For 11 crystals of space group R-3 that contain oxygen, the table shows birefringence, band gap, electronic permittivity and static permittivity. These are results of PBEsol calculations run in VASP 6.6.1.

| crystal | birefringence, extraordinary less ordinary index | band gap (eV) | electronic relative permittivity | static relative permittivity |
|---|---|---|---|---|
| La2TiPbO6 | -0.0873 | 2.029 | 6.366 | 77.0 |
| TeSO6 | 0.3258 | 1.347 | 6.326 | 21.5 |
| LuSbO3 | -0.1030 | 2.769 | 5.264 | 20.0 |
| Sr2LaTaO6 | -0.0241 | 3.636 | 4.491 | 41.9 |
| MgTiB2O6 | -0.2186 | 2.959 | 4.304 | 15.4 |
| Li8PtO6 | 0.0471 | 2.184 | 3.996 | 10.3 |
| LaMg2SbO6 | 0.0023 | 3.422 | 3.835 | 15.5 |
| Li8TiO6 | 0.0282 | 3.407 | 3.785 | 16.0 |
| Li8HfO6 | 0.0255 | 5.424 | 3.373 | 12.7 |
| Li8SnO6 | 0.0236 | 4.040 | 3.305 | 11.1 |
| CaMgGe2O6 | -0.1203 | 3.973 | 3.267 | 9.2 |

Crystals with a larger band gap mostly have a lower electronic permittivity. Sr2LaTaO6 and Li8PtO6 are an exception. The band gap of Sr2LaTaO6, 3.636 eV, exceeds that of Li8PtO6, 2.184 eV, yet the electronic permittivity of Sr2LaTaO6 is higher: 4.491 against 3.996.

The band gaps here come from PBEsol, which usually gives smaller values than measurement. Not all of these crystals need be possible to make. Some of them exist only on paper, and calculations like these cannot tell which.